Calculations with HSE06+BSE in VASP 6.6.1 were performed for 8 crystals of four elements, and the resulting median optical transition energy and reflectance at 589 nm are collected in the table below. Relaxation of the crystal structures had been carried out with r2SCAN in advance. The values of the mean atomic mass follow directly from the chemical formula and are not calculated results.

```
crystal	structure	median optical transition energy (eV)	mean atomic mass (u)	reflectance at 589 nm (%)
TaNbIn2O8	P2	7.78	52.62	15.43
CuCSN	P6_3mc	5.39	30.41	17.10
CuSeCN	P6_3mc	5.11	42.13	17.40
Ba2TaBiO6	R-3	6.09	76.06	17.73
Sc2AlAg3O6	C2/m	5.45	44.71	18.32
ScAl2Ag3O6	C2/m	5.28	43.21	18.57
Li2TaBiO6	R3	6.10	49.98	19.00
Ba2TaAsO6	Fm-3m	5.72	62.65	19.81
```

The lowest median optical transition energy is obtained for CuSeCN, with 5.11 eV, and the highest for TaNbIn2O8, with 7.78 eV. For most entries, a higher median optical transition energy is accompanied by a higher mean atomic mass. TaNbIn2O8 and Ba2TaBiO6 run against this tendency. Although TaNbIn2O8 has the higher median optical transition energy (7.78 eV, compared with 6.09 eV for Ba2TaBiO6), its mean atomic mass of 52.62 u is lower than the 76.06 u of Ba2TaBiO6. A mean median optical transition energy of 6.42 eV is found for the 4 crystals that contain tantalum, compared with 5.31 eV for the rest.